We calculate the band gaps of 7 crystals of space group P6_222 with PBE, running CP2K 2026.2, and collect the results in this table. A prior relaxation with r2SCAN provides the crystal structures for these calculations. Unlike the other columns, the mean atomic mass follows from the formula rather than from the calculations.

```
crystal  band gap (eV)  mean atomic mass (u)
CO2              6.336                 14.67
SiO2             5.684                 20.03
GeO2             3.291                 34.88
WC2              0.000                 69.29
MoSn2            0.153                111.12
WSn2             0.000                140.42
WPb2             0.000                199.41
```

The band gap declines at each step of the series CO2 6.336 eV, SiO2 5.684 eV, GeO2 3.291 eV, in which one element descends its group. As a rule, though not without exceptions, the mean atomic mass is lower where the band gap is larger. MoSn2 breaks the pattern relative to WC2. Its band gap is larger (0.153 eV against 0.000 eV), while its mean atomic mass is higher (111.12 u against 69.29 u). Averaged over the 3 crystals that contain oxygen, the band gap comes to 5.104 eV. The other crystals give a mean of 0.038 eV.